Here we collect bulk modulus, lattice parameter a and net spin moment per atom of 6 crystals of the Cu3Au type, each value calculated with PBEsol using GPAW 26.7.0.

```
crystal  bulk modulus (GPa)  a (Å)  net moment per atom (μB)
Fe3Au                 191.4  3.727                       1.9
Fe3Si                 209.0  3.539                       1.5
FeAg3                 124.0  3.981                       0.7
FeCu3                 163.8  3.594                       0.7
CoCu3                 184.3  3.552                       0.3
Co3Mo                 288.6  3.548                       0.1
```

For the bulk modulus, Co3Mo leads the table with 288.6 GPa, and FeAg3 comes last with 124.0 GPa. The bulk modulus and the lattice parameter a tend to move in opposite directions: a higher bulk modulus usually comes with a smaller lattice parameter a. Compare Fe3Au with FeCu3: the bulk modulus of Fe3Au is higher (191.4 GPa against 163.8 GPa), and still its lattice parameter a is larger, at 3.727 Å against 3.594 Å.